Each row holds one of 11 crystals that contain tellurium, with its formation energy and minimum optical phonon frequency as calculated by LDA in SIESTA.

```
crystal,formation energy (eV/atom),min. optical phonon at Γ (cm⁻¹)
MgPbTeSe (R3m),-0.76,69.59
Ca3TeC (Pm-3m),-0.70,86.79
MgZnTeSe (Pmm2),-0.69,52.50
Na2Au2TeSe (P4mm),-0.43,-35.64
CdPbTeSe (R3m),-0.41,67.67
GeSn2Te2Se (P-3m1),-0.30,-47.48
VTe2 (CdI2 type),-0.28,111.35
TaTe2 (P6_3/mmc),-0.28,28.54
PbAs2Te2S2 (R3m),-0.09,-36.70
PdPtTeSe (Pmm2),-0.05,75.38
Te8Se (C2),-0.01,34.99
```

Across these crystals, the minimum optical phonon frequency and the formation energy do not relate in any obvious pattern. GeSn2Te2Se shows the lowest minimum optical phonon frequency (-47.48 cm⁻¹), while VTe2 shows the highest (111.35 cm⁻¹). Read each negative frequency in the table as an imaginary one. It indicates that the structure is not stable in this form.